### Volume per atom and formation energy of crystals that contain hafnium

We calculate the volume per atom and formation energy of 6 crystals that contain hafnium with SevenNet-l3i5+D3(BJ), running SevenNet, and collect the results in this table. Unlike the other columns, the mean atomic mass follows from the formula rather than from the calculations.

```
crystal     structure  mean atomic mass (u)  volume per atom (Å³)  formation energy (eV/atom)
Cs2HfI3Cl3        R3m                   103                 38.86                      -1.866
Hf2SeS3          P3m1                    89                 22.50                      -1.611
Ca2ZrHfO6      P4/mmm                    45                 13.91                      -3.228
ZrHfTiSnO8         P2                    47                 13.55                      -2.886
ZrHfGe2O8       I-4m2                    45                 11.84                      -2.611
HfO2             Pbca                    70                 11.52                      -3.617
```

A higher formation energy generally goes with a larger volume per atom in this table. Compare ZrHfGe2O8 with Ca2ZrHfO6: ZrHfGe2O8 has a higher formation energy (-2.611 eV/atom against -3.228 eV/atom), and still its volume per atom is smaller (11.84 Å³ against 13.91 Å³). Hf2SeS3 has the highest formation energy in the table, at -1.611 eV/atom, and HfO2 has the lowest, at -3.617 eV/atom.